Using VASP with LDA+SOC, the band gap, density and volume per atom were calculated for 6 crystals with the zinc-blende structure. The table below shows what came out. The mean atomic mass is not a result of the calculations. It follows directly from the chemical formula.

```
crystal  band gap (eV)  density (g/cm³)  volume per atom (Å³)  mean atomic mass (u)
AlP                1.4              2.4                  20.2                    29
GaP                1.4              4.3                  19.6                    50
BP                 1.1              3.0                  11.4                    21
ZnTe               1.0              5.9                  27.1                    96
InP                0.6              4.9                  24.8                    73
CdSe               0.3              5.8                  27.4                    96
```

As a rule, crystals with a higher mean atomic mass also have a larger volume per atom, though the rule does not hold in every case. We can see an exception when we compare GaP with AlP. GaP has the higher mean atomic mass (50 u against 29 u), and yet its volume per atom of 19.6 Å³ is smaller than the 20.2 Å³ of AlP. Look at the series BP 11.4 Å³, AlP 20.2 Å³, GaP 19.6 Å³, InP 24.8 Å³. The crystals share all elements but one, and that one moves down a group. The volume per atom changes along the way, but not always in the same direction.